### Calculated band gap, minimum optical phonon frequency and lattice parameter c of crystals of space group I-42d

The table lists the band gap, minimum optical phonon frequency and lattice parameter c of 6 crystals of space group I-42d. All values were calculated with optB88-vdW in CP2K.

| crystal | band gap (eV) | min. optical phonon at Γ (cm⁻¹) | c (Å) |
|---|---|---|---|
| LiGaS2 | 2.735 | 131 | 10.45 |
| CdPbAs2 | 0.000 | 31 | 12.62 |
| AlGaBi2 | 0.000 | 43 | 12.93 |
| CdGeP2 | 0.476 | 60 | 11.00 |
| CdSiAs2 | 0.256 | 40 | 11.11 |
| GaAuS2 | 0.000 | −26 | 10.77 |

- The highest minimum optical phonon frequency in the table is that of LiGaS2. The lowest is that of GaAuS2.
- A larger band gap usually means a higher minimum optical phonon frequency in this table. The link is a tendency, not an exact one.
- An exception appears with CdSiAs2 and AlGaBi2. Of the two, CdSiAs2 has the larger band gap: 0.256 eV versus 0.000 eV. Its minimum optical phonon frequency, however, is lower: 40 cm⁻¹ versus 43 cm⁻¹.

Read the negative entries in this table as imaginary phonon frequencies. Such frequencies indicate that the crystal is not stable in the given structure.